I computed the effective hole mass and band gap for 11 crystals of three elements with rSCAN, using Quantum ESPRESSO, and collect the results in the following table. Before these calculations, I relaxed the crystal structures with r2SCAN. The mean atomic mass is not a result of my calculations. It follows directly from the formula.

| crystal | hole mass (mₑ) | band gap (eV) | mean atomic mass (u) |
|---|---|---|---|
| B2PN (P-4m2) | 0.3 | 0.699 | 16.65 |
| B2PN (P3m1) | 0.3 | 0.738 | 16.65 |
| NaLiS2 (P6_3/mmc) | 1.0 | 1.586 | 23.51 |
| CaZn3O4 (Amm2) | 0.8 | 1.664 | 37.53 |
| ScBN2 (P3m1) | 0.7 | 1.665 | 20.95 |
| NaAgCl2 (P3m1) | 1.5 | 2.513 | 50.44 |
| KAgCl2 (P-3m1) | 1.6 | 3.108 | 54.47 |
| BaLi2O2 (I4_1/amd) | 1.1 | 3.279 | 36.64 |
| SrCaO2 (R-3m) | 0.9 | 3.926 | 39.92 |
| TiSi2O6 (C2) | 2.8 | 4.908 | 22.23 |
| BaClF (P4/nmm) | 1.6 | 5.959 | 63.93 |

In most cases, the crystal with the larger effective hole mass also has the larger band gap. Not every pair follows this. For NaAgCl2 the effective hole mass is 1.5 mₑ and for SrCaO2 it is 0.9 mₑ, so NaAgCl2 has the larger effective hole mass, yet the band gap of NaAgCl2, 2.513 eV, is smaller than that of SrCaO2, 3.926 eV. Likewise, NaLiS2 has a larger effective hole mass than ScBN2 (1.0 mₑ against 0.7 mₑ), but I find its band gap to be smaller: 1.586 eV against 1.665 eV. Of the crystals in the table, 3 contain boron. Their mean effective hole mass is 0.4 mₑ, against 1.4 mₑ for the remaining ones.